Crystals that contain oxygen: density, longitudinal speed of sound and Debye temperature

Here we compare density, longitudinal speed of sound and Debye temperature for 9 crystals that contain oxygen. The values come from calculations with MACE-MPA-0, run in MACE.

| crystal | structure | density (g/cm³) | longitudinal speed of sound (km/s) | elastic Debye temperature (K) |
|---|---|---|---|---|
| Y4TeSeO4 | Cmmm | 5.589 | 4.278 | 258.33 |
| BaY2FeO6 | R-3 | 4.934 | 4.635 | 298.32 |
| Hf4Hg3SnO12 | Im-3 | 10.095 | 4.987 | 340.52 |
| LiSn2SbO6 | R3 | 5.926 | 4.865 | 370.57 |
| Sc2Sn2O7 | C2/m | 4.471 | 5.910 | 386.37 |
| SrCuO2 | P4/mmm | 5.596 | 5.867 | 463.32 |
| BaSrHfTiO6 | I-4 | 6.698 | 6.533 | 519.92 |
| Nd2TiAlO6 | P4/mmm | 6.609 | 6.881 | 553.88 |
| ScInSi2O7 | C2/c | 4.067 | 7.626 | 579.59 |

Compare the two ends. Hf4Hg3SnO12 shows the highest density, 10.095 g/cm³. ScInSi2O7 shows the lowest density, 4.067 g/cm³. Compare density with longitudinal speed of sound. No clear pattern emerges in this table. Y4TeSeO4 and SrCuO2 have nearly the same density, 5.589 g/cm³ and 5.596 g/cm³. Their longitudinal speed of sound differs clearly: 4.278 km/s against 5.867 km/s.

Whether each crystal can be made is a separate question. Calculations like these leave it open. Some of the crystals exist only on paper.